# Crystals of space group R3m that contain tellurium: minimum optical phonon frequency and volume per atom

Using Quantum ESPRESSO 7.5 with PBEsol, the minimum optical phonon frequency and volume per atom of 13 crystals of space group R3m that contain tellurium were calculated, and they are listed in the following table.

| crystal | min. optical phonon at Γ (cm⁻¹) | volume per atom (Å³) |
|---|---|---|
| CuTeCN | 114 | 22.87 |
| NbAu3Te3Se | 36 | 29.11 |
| PtPbTeSe | 31 | 24.93 |
| MgZnTeSe | 47 | 27.22 |
| GePbTeSe | 55 | 27.23 |
| Cu3TeS3Cl | 57 | 19.32 |
| Cd4HgTe3Se2 | 18 | 31.95 |
| Cd4Te2SeS | 23 | 30.29 |
| Ca2TeSe | 27 | 38.38 |
| MgHgTe2 | 26 | 34.04 |
| Al2TeC | 108 | 18.95 |
| MgZnTe2 | 37 | 30.53 |
| LiAlTe2 | 37 | 29.06 |

The largest volume per atom belongs to Ca2TeSe, at 38.38 Å³, while Al2TeC has the smallest, at 18.95 Å³. Crystals with a higher minimum optical phonon frequency mostly have a smaller volume per atom. An exception is MgZnTe2, whose minimum optical phonon frequency of 37 cm⁻¹ is higher than that of PtPbTeSe (31 cm⁻¹), while its volume per atom, 30.53 Å³, is larger than that of PtPbTeSe, 24.93 Å³.